## Point defects in crystals that contain chlorine: maximum atomic spin moment and gap between filled and empty levels

Maximum atomic spin moment and gap between filled and empty levels, calculated with HSE06@PBE in GPAW 26.7.0, for 10 point defects in crystals that contain chlorine. Values are below. Geometry came from an earlier relaxation with PBEsol, not with the method used here.

```
crystal    crystal structure                                                                      defect  max. spin moment of an atom (μB)  gap between filled and empty levels (eV)
LiCl                    Immm       Cl vacancy, +1.6% biaxial strain in the (110) plane, cell of 31 atoms                             0.014                                     1.536
NaCl               rock salt                                                Cl vacancy, cell of 31 atoms                             0.014                                     0.848
Sr2NCl                  R-3m        Sr vacancy, +1% biaxial strain in the (0001) plane, cell of 27 atoms                             0.185                                     0.842
Cs2BrCl               P4/mmm  Cl interstitial, +1.2% biaxial strain in the (001) plane, cell of 33 atoms                             0.196                                     1.403
Li5BrCl4                Immm                                           Cl interstitial, cell of 31 atoms                             0.214                                     1.655
Ba2BrClF2               P4mm                                            H interstitial, cell of 25 atoms                             0.220                                     2.954
CsCl               CsCl type                                           Cl interstitial, cell of 33 atoms                             0.228                                     1.815
K4NaCl5                 I4/m                                            H interstitial, cell of 31 atoms                             0.238                                     3.799
Rb2ICl                P4/mmm                                                  Te-doped, cell of 32 atoms                             0.305                                     1.564
AlCl3                      –                                                             16.7% Se, sheet                             0.379                                     1.802
```

The gap between filled and empty levels of the H interstitial in K4NaCl5 is the largest here, 3.799 eV. That of the Sr vacancy in Sr2NCl is the smallest, 0.842 eV. Sorting by maximum atomic spin moment roughly sorts by gap between filled and empty levels too. A larger maximum atomic spin moment mostly goes with a larger gap between filled and empty levels. Not all pairs follow. For Te-doped Rb2ICl, maximum atomic spin moment is 0.305 μB and gap between filled and empty levels is 1.564 eV. For the H interstitial in Ba2BrClF2, maximum atomic spin moment is 0.220 μB and gap between filled and empty levels is 2.954 eV. So the larger maximum atomic spin moment comes with the smaller gap between filled and empty levels here.